What follows is a table of 12 films that contain sulfur with their electron affinity and band gap. None of the values is measured. All were calculated at the PBEsol level using VASP.

```
crystal            crystal structure                     film  electron affinity (eV)  band gap (eV)
Na2LiH3S3(100)                     –  11 Å, Li at the surface                     2.7          3.031
Zn3Cd2S5(11-20)                  R3m                    3.9 Å                     3.5          2.602
LiGaS2(100)                   Pna2_1                    9.8 Å                     3.6          2.470
RbLiS(100)                    P4/nmm                    6.5 Å                     1.9          2.022
AlAgSeS(010)                      Cc                    8.2 Å                     4.0          1.808
Zn2SeS(10-10)                 P6_3mc                   10.1 Å                     3.9          1.597
BaZrS3(100)                     Pnma                    7.1 Å                     4.5          1.572
AgBi2S3Cl(010)                P2_1/m                    4.0 Å                     3.9          1.517
Ag2GeS3(100)                  Cmc2_1                    5.8 Å                     4.2          1.507
CdPbS2(11-20)                   R-3m                    8.0 Å                     3.6          1.300
MgHg2Te2S(11-20)                P3m1                    6.7 Å                     4.3          1.087
Hf3Sn3Te2S10(110)                  –   8 Å, Te at the surface                     5.3          0.310
```

There is an inverse tendency here: a larger band gap usually comes with a smaller electron affinity. The tendency does not always hold. For AlAgSeS(010) the band gap is 1.808 eV, for CdPbS2(11-20) it is 1.300 eV. The electron affinity of AlAgSeS(010) is 4.0 eV, which is larger than the 3.6 eV of CdPbS2(11-20). Grouping by whether they contain lithium, we find a mean electron affinity of 2.7 eV for the 3 that do and 4.1 eV for those that do not. No crystal in the table exceeds Hf3Sn3Te2S10(110) in electron affinity, which reaches 5.3 eV there, and none falls below RbLiS(100), at 1.9 eV.